For 8 crystals of space group P4mm that contain oxygen, the band gap, mean nearest-neighbour distance, effective electron mass and density were calculated with PBE using the unnamed code, and the results are given below.

```
crystal     band gap (eV)  mean nearest-neighbour distance (Å)  electron mass (mₑ)  density (g/cm³)
Sr2ZrHfO6             3.5                               2.1871               0.605              6.2
SrHf2PbO6             3.1                               2.1724               0.503              8.6
HfSnPb2O6             2.5                               2.1598               0.359              9.3
Sr2ZrSnO6             2.4                               2.2206               0.315              5.6
KLa2TaO6              2.1                               2.2043               0.466              6.3
Ba3HfTi2O9            1.8                               2.1559               0.692              6.7
HfTi2Pb3O9            1.8                               2.0336               0.967              8.0
Sr2ZrPbO6             0.7                               2.2010               0.234              6.2
```

Where the mean nearest-neighbour distance is larger, the effective electron mass is usually smaller. Against this tendency, Sr2ZrHfO6 combines a larger mean nearest-neighbour distance than HfSnPb2O6 (2.1871 Å against 2.1598 Å) with an effective electron mass that is larger (0.605 mₑ against 0.359 mₑ). The effective electron mass of HfSnPb2O6 is 0.359 mₑ and that of Ba3HfTi2O9 is 0.692 mₑ, although their mean nearest-neighbour distance is nearly the same: 2.1598 Å against 2.1559 Å. Of all entries, Sr2ZrSnO6 has the largest mean nearest-neighbour distance, 2.2206 Å, and HfTi2Pb3O9 the smallest, 2.0336 Å.

PBE usually underestimates band gaps compared with measurement.